## Summary of computed surface energy, maximum atomic spin moment and work function for films that contain titanium

Calculations with PBEsol, carried out in VASP 6.6.1, gave the surface energy, maximum atomic spin moment and work function of 13 films that contain titanium shown in the table.

| crystal | crystal structure | film | surface energy (J/m²) | max. spin moment of an atom (μB) | work function (eV) |
|---|---|---|---|---|---|
| TiOF(0001) | R-3m | 5.8 Å | 0.2 | 0.905 | 3.998 |
| TiVO4(010) | Pc | 9.1 Å | 0.7 | 1.371 | 5.506 |
| TiCoO3(0001) | R-3 | 9.2 Å | 0.9 | 2.551 | 4.862 |
| Zr2Ti2CrN5(010) | Immm | 8.7 Å | 1.4 | 2.991 | 3.005 |
| Ti2Al3Co3(11-20) | R3m | 5.5 Å | 1.5 | 1.814 | 3.950 |
| TiFeSb(110) | half-Heusler | 10.4 Å | 1.7 | 1.685 | 4.158 |
| Ti2ZnAg(110) | P4/mmm | 4.0 Å | 1.7 | 0.820 | 4.030 |
| TiMnRhGe(110) | F-43m | 10.5 Å | 2.2 | 2.756 | 4.477 |
| HfTiN2(11-20) | P-6m2 | 6.0 Å | 2.3 | 0.357 | 3.965 |
| Ti4AlCoN2(11-20) | P-6m2 | 5.9 Å | 2.3 | 0.714 | 3.309 |
| Ti2Co(101) | I4/mmm | 11.3 Å | 2.4 | 0.001 | 3.179 |
| TiN(11-20) | WC type | 5.7 Å | 2.6 | 0.387 | 3.955 |
| TiCoSi(10-10) | P-62m | 10.3 Å | 3.1 | 0.708 | 3.997 |

The largest maximum atomic spin moment in the set belonged to Zr2Ti2CrN5(010), at 2.991 μB, while Ti2Co(101) had the smallest maximum atomic spin moment, at 0.001 μB. When the crystals were compared pairwise, the one with the higher surface energy usually had the smaller maximum atomic spin moment. An exception was TiMnRhGe(110), whose surface energy of 2.2 J/m² exceeded the 0.2 J/m² of TiOF(0001), while its maximum atomic spin moment of 2.756 μB was larger than the 0.905 μB of TiOF(0001).